Using SevenNet 0.13.0 at the SevenNet-l3i5 level, I obtained the mean nearest-neighbour distance and formation energy of 16 crystals that contain platinum, as listed below.

```
crystal	structure	mean nearest-neighbour distance (Å)	formation energy (eV/atom)
Co2NiPtSi8	R3m	2.302	-0.4634
CoPtSi4	P4/mmm	2.344	-0.5003
Ni5Pt3Si5Ge3	Pm	2.349	-0.5055
Cr3Pt	Pm-3n	2.408	-0.1007
Al2Co2Pt	I4/mmm	2.468	-0.6433
Mn3CoNiPt	P4mm	2.543	-0.1950
Ga2FePt	P4/mmm	2.551	-0.3138
FeCo3Pt3Mo	P-4m2	2.573	-0.1428
GaNiCuPt	F-43m	2.582	-0.3668
Cu2Pt	P-3m1	2.586	-0.0998
Mn5CoPt2	I4/mmm	2.600	-0.0687
Cu2AgPt	R3m	2.618	0.0061
FeNiPt2	Pmmm	2.646	-0.1678
MnPtSb	half-Heusler	2.699	-0.3953
MnPt	CsCl type	2.708	-0.3860
LuZrAu3Pt	Cm	2.855	-0.8571
```

I find the largest mean nearest-neighbour distance for LuZrAu3Pt (2.855 Å) and the smallest for Co2NiPtSi8 (2.302 Å). The formation energy and the mean nearest-neighbour distance do not appear to be related in any clear way here.